**Computed density and lattice parameter a of crystals of space group P2_1 that contain silicon**

We consider 14 crystals of space group P2_1 that contain silicon. Their density and lattice parameter a were computed in GPAW at the PBE level and are listed below. Unlike the other columns, the mean atomic mass requires no calculation. The formula determines it.

| crystal | mean atomic mass (u) | density (g/cm³) | a (Å) |
|---|---|---|---|
| Ir2SiGe | 121.3 | 14.17 | 4.85 |
| Re2SiGe | 118.3 | 13.62 | 4.86 |
| CoIrSi2 | 76.8 | 10.32 | 4.61 |
| FePtSi2 | 76.8 | 9.98 | 4.62 |
| NiRuSiGe | 65.1 | 8.28 | 4.68 |
| Pd2SiGe | 78.4 | 8.26 | 4.98 |
| Co2SiGe | 54.6 | 7.75 | 4.54 |
| FePdSi2 | 54.6 | 7.19 | 4.65 |
| Co3NiSi4 | 43.5 | 6.52 | 4.45 |
| FeNiSi2 | 42.7 | 6.33 | 4.46 |
| SiCO4 | 17.3 | 2.61 | 4.43 |
| SiGeS4 | 38.2 | 2.49 | 5.81 |
| SiO2 | 20.0 | 2.12 | 5.03 |
| TiSiO4 | 23.3 | 2.02 | 5.68 |

In this table, the density and the lattice parameter a show no clear relation. A single element changes in the series FeNiSi2 4.46 Å, FePdSi2 4.65 Å, FePtSi2 4.62 Å, each time to the one below it. The lattice parameter a rises at some steps and falls at others.